The mean nearest-neighbour distance and density shown here for 14 crystals with the rock-salt structure come from revTPSS calculations run in VASP 6.6.1. Unlike the other columns, the mean atomic mass comes directly from the formula.

| crystal | mean nearest-neighbour distance (Å) | mean atomic mass (u) | density (g/cm³) |
|---|---|---|---|
| PbS | 2.973 | 119.6 | 7.6 |
| GaN | 2.118 | 41.9 | 7.3 |
| PbTe | 3.245 | 167.4 | 8.1 |
| CdO | 2.365 | 64.2 | 8.1 |
| PbSe | 3.072 | 143.1 | 8.2 |
| InSb | 3.017 | 118.3 | 7.2 |
| InAs | 2.832 | 94.9 | 6.9 |
| LaO | 2.564 | 77.5 | 7.6 |
| ScN | 2.257 | 29.5 | 4.3 |
| SbTe | 3.131 | 124.7 | 6.7 |
| TaN | 2.200 | 97.5 | 15.2 |
| BaS | 3.211 | 84.7 | 4.2 |
| SnSe | 2.995 | 98.8 | 6.1 |
| NbN | 2.222 | 53.5 | 8.1 |

With 3.245 Å, PbTe has the largest mean nearest-neighbour distance listed, while GaN has the smallest at 2.118 Å. Crystals with a larger mean nearest-neighbour distance mostly have a higher mean atomic mass as well. Not every pair follows this. For BaS, the mean nearest-neighbour distance is larger than for PbS (3.211 Å against 2.973 Å), but the mean atomic mass is lower (84.7 u against 119.6 u). With almost equal mean nearest-neighbour distance (3.245 Å for PbTe, 3.211 Å for BaS), the two still differ clearly in mean atomic mass: 167.4 u and 84.7 u. The series PbS 2.973 Å, PbSe 3.072 Å, PbTe 3.245 Å changes one element down a group, and each step raises the mean nearest-neighbour distance.